For 12 crystals of space group Imm2 that contain nitrogen, we calculated the density and volume per atom with PBEsol, using VASP, and collect the results in the following table. The mean atomic mass is given for reference. It depends only on the formula and was not computed.

```
crystal     density (g/cm³)  volume per atom (Å³)  mean atomic mass (u)
Al3PN2                2.962                  13.1                 23.32
B3As2N                5.063                  10.7                 32.71
Ti5Mo2C3N4            6.425                   9.7                 37.38
TiCr3N2               6.427                  10.0                 38.64
YSc2AlInN5            5.593                  11.6                 39.07
Ti3Nb2C2N3            6.540                  10.0                 39.55
LaSc3InN5             5.888                  12.9                 45.86
Zr4NbC3N2             7.205                  12.0                 52.18
HfTi2CN2              8.455                  10.3                 52.37
Ga2In3AsN4            6.482                  15.8                 61.49
HfTaNbN3             12.658                  10.8                 82.39
ZrHf2W2N5            13.561                  10.8                 88.59
```

Looking down the table, one sees that the density mostly follows the mean atomic mass: crystals with a higher mean atomic mass usually have a higher density. A comparison of YSc2AlInN5 with Ti5Mo2C3N4 runs against this tendency: YSc2AlInN5 has a higher mean atomic mass (39.07 u against 37.38 u), and yet its density, 5.593 g/cm³, is lower than the 6.425 g/cm³ of Ti5Mo2C3N4. Its heavier atoms would make YSc2AlInN5 denser, but its volume per atom of 11.6 Å³, against 9.7 Å³ for Ti5Mo2C3N4, more than offsets this. Density is mean atomic mass divided by volume per atom, which explains the result completely. The comparison of LaSc3InN5 with TiCr3N2 gives a further counterexample. The mean atomic mass is higher for LaSc3InN5 (45.86 u) than for TiCr3N2 (38.64 u), while the density is lower for LaSc3InN5 (5.888 g/cm³) than for TiCr3N2 (6.427 g/cm³). The atoms of LaSc3InN5 are heavier on average, yet it is less dense than TiCr3N2. They occupy more space (12.9 Å³ against 10.0 Å³ per atom), and density is mean atomic mass over volume per atom. The highest density in the table belongs to ZrHf2W2N5, with 13.561 g/cm³, and the lowest density to Al3PN2, with 2.962 g/cm³. The mean density is 11.558 g/cm³ for the 3 crystals that contain hafnium and 5.843 g/cm³ for all other entries.